We calculated the minimum direct gap, density and mean nearest-neighbour distance of 13 crystals of three elements. The calculations used PBEsol+U and were run in SIESTA 5.4.2. The mean atomic mass column is not computed. It is fixed by the chemical formula.

```
crystal             minimum direct gap (eV)  density (g/cm³)  mean atomic mass (u)  mean nearest-neighbour distance (Å)
MgZrO3 (P4mm)                          2.53            3.903                    33                               2.0205
TaVO5 (P2/m)                           0.84            6.606                    45                               1.8776
SrSnO3 (I4/mcm)                        1.55            6.258                    51                               2.1759
InCuO2 (P6_3/mmc)                      1.08            6.311                    53                               1.9268
BiFeO3 (R3c)                           2.10            8.429                    63                               2.0510
SrCu2O2 (I4_1/amd)                     2.01            5.697                    49                               1.9684
KCuO (I4/mmm)                          1.78            3.435                    40                               2.1118
NaCuO (I4/mmm)                         1.65            3.797                    34                               2.0071
CaCu2O2 (I4_1/amd)                     1.80            5.176                    40                               1.9404
MgCrO4 (Cmcm)                          2.60            3.181                    23                               1.7184
MgSeO4 (Cmcm)                          2.43            3.758                    28                               1.7548
TaVO5 (Pmm2)                           1.50            5.750                    45                               1.8020
ZrSi2O6 (C222)                         5.38            2.623                    27                               1.6634
```

Crystals with a larger minimum direct gap mostly have a lower density. Compare BiFeO3 with NaCuO. The minimum direct gap is 2.10 eV for BiFeO3 and 1.65 eV for NaCuO. The density is 8.429 g/cm³ for BiFeO3 and 3.797 g/cm³ for NaCuO, so it is higher for the crystal with the larger minimum direct gap. The minimum direct gap is largest for ZrSi2O6 (5.38 eV) and smallest for TaVO5 (P2/m) (0.84 eV).